Here we list band gaps on the k-point mesh for 7 crystals of four elements. The calculations used r2SCAN and were run in VASP. The crystal structures were relaxed with PBE+U before these calculations. Gaps under 0.1 eV are given as zero. The mean atomic mass is given by the formula of each crystal. It is not a result of the calculations.

```
crystal                gap on the k-point mesh (eV)  mean atomic mass (u)
RbNa2NiO3 (Pmmn)                               0.00                    34
Sr3CoSi2O8 (C2/c)                              1.57                    36
BaSrV2O7 (Immm)                                0.33                    40
Ca4MnAuO6 (Cmcm)                               0.89                    42
Rb2FeAs2O7 (Cc)                                1.36                    41
Rb2K4Ni2O5 (P4_2/mnm)                          1.06                    40
CaSmCoO4 (Cmc2_1)                              0.68                    45
```

The band gap on the k-point mesh is largest for Sr3CoSi2O8 and smallest for RbNa2NiO3. The values are 1.57 eV and 0.00 eV. Knowing the mean atomic mass of a crystal here does not help predict its band gap on the k-point mesh. Some of these crystals exist only on paper. The calculations do not show which ones can be made.